# Crystals that contain silicon: calculated maximum zone-centre phonon frequency without LO shift, Poisson's ratio, longitudinal speed of sound and bulk modulus

All entries in the table below, the maximum zone-centre phonon frequency without LO shift, Poisson's ratio, longitudinal speed of sound and bulk modulus of 11 crystals that contain silicon, are results of calculations with PET-MAD-S 1.6 performed in UPET 0.3.1.

| crystal | max. phonon at Γ, no LO shift (cm⁻¹) | Poisson's ratio | longitudinal speed of sound (km/s) | bulk modulus (GPa) |
|---|---|---|---|---|
| W2MoSi3Ge3 (I4mm) | 424 | 0.1657 | 6.3 | 183.08 |
| Ta2SiGe (Pmmm) | 366 | 0.3100 | 4.8 | 174.77 |
| ZrSiC2 (P-4m2) | 726 | 0.3444 | 7.4 | 170.25 |
| ZrTa2NbSi2 (Fmm2) | 386 | 0.2381 | 5.5 | 160.15 |
| Ti2PtMoSi4 (Pm) | 441 | 0.3404 | 5.7 | 154.38 |
| HfSiS (P4/nmm) | 357 | 0.2279 | 5.7 | 135.56 |
| ZrTi2NbSi8 (Amm2) | 457 | 0.2175 | 7.4 | 131.91 |
| Si7C3 (R3m) | 826 | 0.2431 | 9.1 | 131.37 |
| Si11Sn (P3m1) | 499 | 0.2469 | 7.3 | 81.63 |
| Si10GeSn5 (P2) | 452 | 0.2610 | 5.4 | 67.33 |
| BaCaSi4 (C222_1) | 417 | 0.2906 | 5.2 | 56.82 |

In this set, no crystal exceeds Si7C3 in maximum zone-centre phonon frequency without LO shift (826 cm⁻¹), and none falls below HfSiS (357 cm⁻¹). There is a general tendency for the longitudinal speed of sound to be higher where the maximum zone-centre phonon frequency without LO shift is higher. The tendency breaks down for BaCaSi4 and HfSiS: BaCaSi4 has the higher maximum zone-centre phonon frequency without LO shift of the two (417 cm⁻¹ against 357 cm⁻¹), yet its longitudinal speed of sound (5.2 km/s) is lower than that of HfSiS (5.7 km/s). It is instructive to look at ZrTi2NbSi8 and Si10GeSn5. Their maximum zone-centre phonon frequency without LO shift hardly differs (457 cm⁻¹, 452 cm⁻¹), but the longitudinal speed of sound of ZrTi2NbSi8 is 7.4 km/s and that of Si10GeSn5 is 5.4 km/s.